HSE12s calculations performed in the unnamed plane-wave code provide the density, volume per atom and band gap of the 11 crystals that contain sulfur collected here.

<table>
<tr><th>crystal</th><th>density (g/cm³)</th><th>volume per atom (Å³)</th><th>band gap (eV)</th></tr>
<tr><td>NbS (NiAs type)</td><td>6.83</td><td>15.199</td><td>0.00</td></tr>
<tr><td>AlWS4 (C2/m)</td><td>4.97</td><td>18.864</td><td>0.55</td></tr>
<tr><td>GaWS4 (C2/m)</td><td>5.50</td><td>19.225</td><td>0.49</td></tr>
<tr><td>ScAgS2 (P-42_1m)</td><td>4.63</td><td>19.435</td><td>1.77</td></tr>
<tr><td>YScAg2S4 (Cmm2)</td><td>4.81</td><td>20.608</td><td>2.02</td></tr>
<tr><td>HgS (rock salt)</td><td>9.26</td><td>20.864</td><td>0.00</td></tr>
<tr><td>Cu3AsSe3S (R3m)</td><td>5.31</td><td>20.890</td><td>0.00</td></tr>
<tr><td>YAgS2 (P-42_1m)</td><td>4.93</td><td>21.949</td><td>2.29</td></tr>
<tr><td>In2SeS (P4/mmm)</td><td>5.98</td><td>23.635</td><td>0.00</td></tr>
<tr><td>In2SeS (P4/nmm)</td><td>5.98</td><td>23.649</td><td>0.00</td></tr>
<tr><td>Ga2Cu2Te3S (C2)</td><td>5.58</td><td>25.346</td><td>1.65</td></tr>
</table>

Separating the 3 crystals that contain silver from the others gives mean band gaps of 2.03 eV and 0.34 eV, respectively. A larger band gap is, for most entries, accompanied by a lower density. One exception concerns YAgS2 and ScAgS2. The band gap is larger for YAgS2 (2.29 eV) than for ScAgS2 (1.77 eV), whereas the density is higher for YAgS2 (4.93 g/cm³) than for ScAgS2 (4.63 g/cm³). Whether each of these crystals can actually be made is not established by such calculations. Some are known only on paper.